What follows is a table of band gap and ionisation energy for 8 films that contain oxygen, computed with vdW-DF-cx in VASP. For the structures themselves, a prior relaxation with PBEsol was used.

\begin{tabular}{lrrrr}
\hline
crystal & crystal structure & film & band gap (eV) & ionisation energy (eV) \\
\hline
SiGeO4(010) & P2\_1/c & 6.5 Å & 3.088 & 8.63 \\
TiO2(10-11) & P3\_221 & 7.8 Å & 3.412 & 7.96 \\
TiGeO4(010) & Cmmm & 16.1 Å & 1.063 & 7.73 \\
HfTiO4(100) & Pmn2\_1 & 7.8 Å & 3.891 & 7.45 \\
KLaTi2O6(100) & I-42m & 10.9 Å & 2.429 & 6.26 \\
ZrTiO4(001) & P2/c & 10.2 Å & 2.292 & 6.20 \\
LaBiO4(001) & – & 10 Å, O at the surface & 0.623 & 5.87 \\
Cu2O(111) & Pn-3m & 4.9 Å & 0.796 & 5.30 \\
\hline
\end{tabular}

The highest ionisation energy in the table belongs to SiGeO4(010) at 8.63 eV, and the lowest to Cu2O(111) at 5.30 eV. There is a tendency for band gap and ionisation energy to rise together: where the band gap is larger, the ionisation energy is usually higher too. HfTiO4(100) goes against this: its band gap is larger than that of SiGeO4(010) (3.891 eV against 3.088 eV), yet its ionisation energy is lower, 7.45 eV against 8.63 eV.